**Computed mean nearest-neighbour distance and layer spacing for a set of sheets that contain tellurium**

The following table contains calculated values of mean nearest-neighbour distance and layer spacing for 7 sheets that contain tellurium. The calculations were carried out in VASP 6.6.1 with PBE+D3(BJ).

```json
[
  {"crystal": "MnBi2Te2Se2", "form": "2 layers", "mean nearest-neighbour distance (Å)": 2.856, "layer spacing (Å)": 13.0347},
  {"crystal": "ScSbTe2Se", "form": "3 layers", "mean nearest-neighbour distance (Å)": 2.873, "layer spacing (Å)": 9.8257},
  {"crystal": "HfTeSe", "form": "parallel, Te over Se", "mean nearest-neighbour distance (Å)": 2.735, "layer spacing (Å)": 7.0378},
  {"crystal": "TaMoTe2S2", "form": "2 layers", "mean nearest-neighbour distance (Å)": 2.531, "layer spacing (Å)": 6.7673},
  {"crystal": "SiTe2", "form": "parallel, Te over Si", "mean nearest-neighbour distance (Å)": 2.710, "layer spacing (Å)": 6.5834},
  {"crystal": "TiTeSe", "form": "parallel, Se over Ti", "mean nearest-neighbour distance (Å)": 2.610, "layer spacing (Å)": 6.4975},
  {"crystal": "BeSiTeC", "form": "2 layers", "mean nearest-neighbour distance (Å)": 2.019, "layer spacing (Å)": 6.2678}
]
```

The layer spacing ranges from 6.2678 Å for BeSiTeC to 13.0347 Å for MnBi2Te2Se2. In general, the mean nearest-neighbour distance tends to be larger where the layer spacing is larger. This is a tendency, not a strict rule. Not all crystals follow the trend, as MnBi2Te2Se2 and ScSbTe2Se show. The layer spacing is larger for MnBi2Te2Se2 (13.0347 Å versus 9.8257 Å), but the mean nearest-neighbour distance of MnBi2Te2Se2, 2.856 Å, is smaller than that of ScSbTe2Se, 2.873 Å. A mean layer spacing of 9.0989 Å is found for the 4 crystals that contain selenium, and one of 6.5395 Å for all the others.